# The ionisation energy, band gap and electron affinity of films that contain lead from calculation

Below are the ionisation energy, band gap and electron affinity of 7 films that contain lead. They were calculated, not measured. The method was LDA, and the program was GPAW. The calculations used structures relaxed earlier with PBE.

| crystal | crystal structure | film | ionisation energy (eV) | band gap (eV) | electron affinity (eV) |
|---|---|---|---|---|---|
| SnPbSe2(100) | P4/nmm | 8.7 Å | 4.7 | 0.75 | 3.998 |
| Pb2O3(010) | P2_1/c | 11.5 Å | 5.3 | 0.78 | 4.481 |
| Pb5Se3S2(110) | C2/m | 12.3 Å | 4.8 | 0.80 | 4.034 |
| SnPb2SeS2(11-20) | P3m1 | 8.5 Å | 4.7 | 0.96 | 3.753 |
| CdPbTe2(100) | Pmn2_1 | 4.6 Å | 5.2 | 0.96 | 4.281 |
| Pb2TeSe(11-20) | R-3m | 4.5 Å | 4.9 | 1.31 | 3.626 |
| PbF2(111) | fluorite | 13.8 Å | 6.7 | 3.95 | 2.714 |

The electron affinity and the band gap tend to move in opposite directions. This holds for most entries. An exception appears with CdPbTe2(100) and SnPbSe2(100). With 4.281 eV, CdPbTe2(100) has the larger electron affinity, while SnPbSe2(100) has 3.998 eV. The band gap of CdPbTe2(100), 0.96 eV, is larger than the 0.75 eV of SnPbSe2(100).